This table gathers calculated estimated Vickers hardness and formation energy for 17 crystals of space group Pm that contain antimony. The calculations were done in UPET with PET-OMat-S.

| crystal | estimated Vickers hardness (GPa) | formation energy (eV/atom) |
|---|---|---|
| AlGa3SbAsP2 | 6 | -0.31 |
| AlGa5SbAs5 | 5 | -0.30 |
| Al4Ga2Sb3AsP2 | 5 | -0.26 |
| Ga3In3SbAsP4 | 5 | -0.23 |
| Ga6Sb3As2P | 5 | -0.21 |
| Al2Ga2Sb2AsP | 5 | -0.24 |
| AlGaSbAs | 5 | -0.24 |
| Al4Ga2Sb3As3 | 5 | -0.25 |
| Al3In3SbAs2P3 | 5 | -0.32 |
| Al2GaInSb2As2 | 4 | -0.22 |
| AlIn7Sb2P6 | 4 | -0.19 |
| Al2GaInSb3As | 4 | -0.18 |
| AlGa3InSb5 | 4 | -0.12 |
| Al2GaInSb4 | 4 | -0.12 |
| AlIn7Sb2As6 | 4 | -0.20 |
| AlGaIn2Sb4 | 3 | -0.11 |
| AlGaIn4Sb6 | 3 | -0.11 |

Averaged over the 12 crystals that contain arsenic, the formation energy is -0.25 eV/atom. For the rest it is -0.13 eV/atom. As a rule of thumb for this table, the estimated Vickers hardness is lower in crystals whose formation energy is higher. The tendency does not hold everywhere. Compare AlGa3SbAsP2 and Al3In3SbAs2P3: the formation energy is -0.31 eV/atom for AlGa3SbAsP2 and -0.32 eV/atom for Al3In3SbAs2P3, while the estimated Vickers hardness is 6 GPa for AlGa3SbAsP2 and 5 GPa for Al3In3SbAs2P3, so the estimated Vickers hardness of AlGa3SbAsP2 is higher.